We use VASP 6.6.1 with PW91 to calculate the lattice parameter c, density and mean nearest-neighbour distance of 7 crystals of space group R-3 that contain fluorine. The table shows the results.

```
crystal  c (Å)  density (g/cm³)  mean nearest-neighbour distance (Å)
LiNbF6   13.76              2.8                               1.9345
ScGaF6   13.66              3.2                               1.9309
CaPtF6   14.76              4.5                               2.0052
ZnPtF6   13.88              5.9                               1.9825
ZnWF6    14.19              5.3                               1.9939
MnWF6    14.24              4.5                               1.9982
CdPtF6   14.70              5.9                               2.0071
```

The largest lattice parameter c we find is that of CaPtF6, 14.76 Å, and the smallest lattice parameter c is that of ScGaF6, 13.66 Å. Crystals with a larger mean nearest-neighbour distance tend to have a larger lattice parameter c as well. CdPtF6 does not follow this trend. Its mean nearest-neighbour distance is larger than that of CaPtF6 (2.0071 Å against 2.0052 Å), but its lattice parameter c is smaller (14.70 Å against 14.76 Å). The 3 crystals that contain platinum have a mean lattice parameter c of 14.45 Å, while the others average 13.96 Å.